This table collects calculated mean nearest-neighbour distance, density of states near the Fermi level and density for 14 crystals that contain zirconium, obtained with r2SCAN in VASP.

| crystal | structure | mean nearest-neighbour distance (Å) | DOS within 0.2 eV of the Fermi level (states/eV per atom) | density (g/cm³) |
|---|---|---|---|---|
| ZrWSi2Ge2 | Amm2 | 2.72 | 0.33 | 8.4 |
| ZrSi2 | Fddd | 2.65 | 0.31 | 4.9 |
| ZrWSi | P-62m | 2.64 | 0.95 | 10.0 |
| ZrTaMo2Si4 | Pmm2 | 2.54 | 0.53 | 7.6 |
| ZrTaVSi6 | P2 | 2.54 | 0.25 | 6.2 |
| Zr2SiC | Pmmn | 2.38 | 0.23 | 5.7 |
| ZrHf3PC3 | Pmmm | 2.34 | 0.19 | 10.3 |
| Zr3HfC3N | R3m | 2.31 | 0.16 | 8.2 |
| Zr2TiNbSi2C2 | Pmm2 | 2.30 | 0.47 | 5.4 |
| Zr4HfN5 | Immm | 2.27 | 0.31 | 8.5 |
| Zr3O | R-3c | 2.27 | 0.37 | 6.7 |
| ZrTa2NbN4 | Cmmm | 2.22 | 0.37 | 11.4 |
| ZrTaNb2N4 | Pmm2 | 2.21 | 0.35 | 9.7 |
| ZrTiC | R3m | 2.18 | 0.57 | 5.5 |

The table shows no clear relation between the density and the mean nearest-neighbour distance. The 4 crystals that contain nitrogen have a mean density of 9.4 g/cm³. The others have a mean density of 7.1 g/cm³. The density ranges from 4.9 g/cm³ for ZrSi2 to 11.4 g/cm³ for ZrTa2NbN4.